## Data for crystals of space group P3m1 that contain copper: calculated volume per atom and density

Listed here are 18 crystals of space group P3m1 that contain copper with their volume per atom and density. These are calculated values, obtained with MACE-MPA-0 in MACE 0.3.16, not measurements. The mean atomic mass is not a result of the calculations. It follows directly from the chemical formula. Not all crystals in this list are known to be makeable, and calculations like these cannot settle that. Some exist only on paper.

| crystal | volume per atom (Å³) | mean atomic mass (u) | density (g/cm³) |
|---|---|---|---|
| AlCuO2 | 11.7 | 31 | 4.35 |
| Cu2AsCl | 19.5 | 59 | 5.05 |
| Al3CuAg | 16.6 | 50 | 5.06 |
| AlCuTe2 | 28.2 | 86 | 5.10 |
| LiGaInCuO4 | 12.8 | 40 | 5.17 |
| AlCdCuO3 | 10.9 | 42 | 6.36 |
| AlNiCu | 12.4 | 50 | 6.64 |
| Al4Ni5Cu3 | 11.9 | 49 | 6.87 |
| GaCdCuO3 | 11.5 | 49 | 7.05 |
| Al4Ni3Cu3Ag2 | 13.4 | 58 | 7.13 |
| InCdCuO3 | 12.9 | 56 | 7.28 |
| Co3Ni4Cu3 | 11.2 | 60 | 8.94 |
| CuAgSnBi | 23.1 | 125 | 8.96 |
| InNi3CuAg | 13.8 | 77 | 9.30 |
| CuAgAu4Sn6 | 23.2 | 139 | 9.99 |
| CuRh | 13.3 | 83 | 10.39 |
| NiCuRu2 | 12.8 | 81 | 10.49 |
| TaCo2Cu | 13.2 | 91 | 11.37 |

As a rule, crystals with a higher mean atomic mass also have a higher density, though the tendency is not strict. AlCuTe2 and InCdCuO3 show an exception. The mean atomic mass is higher for AlCuTe2 (86 u, against 56 u for InCdCuO3), yet the density of AlCuTe2 is lower: 5.10 g/cm³ against 7.28 g/cm³. For AlCuTe2, the heavier atoms would by themselves give a higher density than for InCdCuO3. Its atoms, however, take up more room (28.2 Å³ per atom against 12.9 Å³), and this is what makes AlCuTe2 the less dense of the two. A simple case is the series AlCdCuO3 6.36 g/cm³, GaCdCuO3 7.05 g/cm³, InCdCuO3 7.28 g/cm³: one element steps down its group, and with every step the density rises.